**Crystals that contain yttrium and their calculated Poisson's ratio and longitudinal speed of sound**

This table holds calculated values of the Poisson's ratio and longitudinal speed of sound for 11 crystals that contain yttrium, obtained with PET-OMAD-S in UPET. Unlike the other values, the mean atomic mass follows from the formula and requires no calculation.

| crystal | structure | Poisson's ratio | mean atomic mass (u) | longitudinal speed of sound (km/s) |
|---|---|---|---|---|
| YSc6GaN8 | C2 | 0.218 | 34 | 8.7 |
| YInN2 | P4/nmm | 0.235 | 58 | 6.5 |
| Y2Sc4AlGaN8 | Fmmm | 0.236 | 35 | 8.3 |
| YAlInN3 | C2/m | 0.253 | 45 | 7.0 |
| LuYP2O8 | I-4m2 | 0.279 | 38 | 6.6 |
| YSc3S4 | Pm-3m | 0.286 | 44 | 6.5 |
| YAlInN3 | P-3m1 | 0.290 | 45 | 6.9 |
| Y3ScCu4 | Im-3m | 0.301 | 71 | 4.5 |
| Y3ScAg4 | Im-3m | 0.328 | 93 | 3.9 |
| YScGaAu | P-43m | 0.351 | 100 | 3.8 |
| YIn2Cu3O6 | C2/m | 0.387 | 50 | 5.4 |

The Poisson's ratio ranges from 0.218 for YSc6GaN8 to 0.387 for YIn2Cu3O6. On the whole, the Poisson's ratio falls as the longitudinal speed of sound rises, with some exceptions.

YAlInN3 (P-3m1) and YInN2 go against this tendency: YAlInN3 (P-3m1) has the higher longitudinal speed of sound (6.9 km/s against 6.5 km/s), yet its Poisson's ratio is higher (0.290 against 0.235). Likewise, YIn2Cu3O6 has a higher longitudinal speed of sound than Y3ScAg4 (5.4 km/s versus 3.9 km/s) and still has a Poisson's ratio that is higher, with 0.387 against 0.328. Of the crystals in the table, 5 contain nitrogen. Their mean Poisson's ratio is 0.246, that of the others 0.322.